The table below lists the minimum direct gap and volume per atom of 8 crystals that contain lead, all calculated with r2SCAN+rVV10 in the unnamed plane-wave code.

```
crystal    structure  minimum direct gap (eV)  volume per atom (Å³)
Pb3O4           Pbam                     1.91                  16.5
Pb2TeSe         R-3m                     0.80                  31.4
ZrHfPb2O6     P4/mmm                     2.85                  14.1
ScPbPBr2       P-6m2                     1.33                  36.5
SnPb2Se3       P-3m1                     0.17                  28.2
PbO           P6_3mc                     2.23                  20.9
ZrTiPb2O6     P4/mmm                     2.71                  13.2
CaHf2PbO6       Imm2                     3.95                  13.3
```

As a rough rule in this table, the minimum direct gap is smaller for crystals whose volume per atom is larger, although not every pair follows it. One pair that goes against the trend is ScPbPBr2 and SnPb2Se3. The volume per atom is 36.5 Å³ for ScPbPBr2 and 28.2 Å³ for SnPb2Se3, while the minimum direct gap is 1.33 eV and 0.17 eV, so the minimum direct gap of ScPbPBr2 is larger despite its larger volume per atom. Splitting the table, the 5 crystals that contain oxygen come to a mean volume per atom of 15.6 Å³, and the others to 32.0 Å³.